# Table: mean nearest-neighbour distance, Fermi velocity, density of states near the Fermi level and density of crystals that contain manganese

I've put the mean nearest-neighbour distance, Fermi velocity, density of states near the Fermi level and density of 13 crystals that contain manganese into the table below. The figures come from vdW-DF-cx calculations run in SIESTA 5.4.2.

```
crystal                mean nearest-neighbour distance (Å)  mean Fermi velocity (×10⁵ m/s)  DOS within 0.2 eV of the Fermi level (states/eV per atom)  density (g/cm³)
V2MnNi (P4/mmm)                                      2.470                             2.3                                                       1.29              7.6
V2MnFe (P4/mmm)                                      2.461                             2.5                                                       0.97              7.7
MnNiSb (half-Heusler)                                2.538                             8.0                                                       0.25              7.8
MnNi (CsCl type)                                     2.496                             3.5                                                       0.77              7.9
MnCo (CsCl type)                                     2.444                             3.1                                                       0.90              8.4
V2MnRu (P4/mmm)                                      2.501                             3.0                                                       0.82              8.6
Mn2CoNi (P2/m)                                       2.396                             1.9                                                       1.62              8.7
MnFeCoPd (Pmmm)                                      2.545                             3.1                                                       0.87              8.9
MnAuSb (half-Heusler)                                2.778                             4.3                                                       0.46              9.4
MnPtSb (half-Heusler)                                2.682                             7.4                                                       0.29             10.4
MnNiPdPt (Pmmm)                                      2.645                             3.2                                                       0.94             12.9
Ta2VMn (P2/m)                                        2.609                             3.9                                                       0.95             13.0
MnAu2 (I4/mmm)                                       2.735                             8.3                                                       0.31             15.4
```

There is a general tendency for the Fermi velocity to be higher where the mean nearest-neighbour distance is larger. There are exceptions, such as MnNiPdPt compared with MnNiSb. The mean nearest-neighbour distance is larger for MnNiPdPt, at 2.645 Å rather than 2.538 Å, and yet the Fermi velocity is lower, at 3.2 ×10⁵ m/s rather than 8.0 ×10⁵ m/s. The mean nearest-neighbour distance ranges from 2.396 Å for Mn2CoNi up to 2.778 Å for MnAuSb. Compare MnNiSb and MnFeCoPd: nearly equal in mean nearest-neighbour distance (2.538 Å, 2.545 Å), yet clearly apart in Fermi velocity (8.0 ×10⁵ m/s, 3.1 ×10⁵ m/s).